**Calculated volume per atom and bulk modulus of crystals of space group P-3m1**

For 8 crystals of space group P-3m1, the volume per atom and bulk modulus given below were obtained from r2SCAN calculations carried out in the unnamed plane-wave code. No calculation is needed for the mean atomic mass, which follows from the composition given by the formula.

```
crystal,mean atomic mass (u),volume per atom (Å³),bulk modulus (GPa)
SiSn5,103.6,32.599,47.64
Cs2PdC2,79.3,29.475,31.65
TiAl5,30.5,16.166,96.74
InBi2N3,95.8,15.409,147.86
ScAlIn2O4,45.7,13.020,139.59
Lu2O3,79.6,12.678,166.06
ZrTaC2,74.0,12.020,280.75
Hf2TaC3,95.7,11.972,276.70
```

Bulk modulus and volume per atom are negatively correlated in this set: crystals whose bulk modulus is higher mostly have a smaller volume per atom. This does not apply to every pair. SiSn5 has a higher bulk modulus than Cs2PdC2 (47.64 GPa and 31.65 GPa) and nevertheless a larger volume per atom (32.599 Å³ and 29.475 Å³). With 32.599 Å³, SiSn5 has the largest volume per atom of all entries, whereas the volume per atom of Hf2TaC3, 11.972 Å³, is the smallest.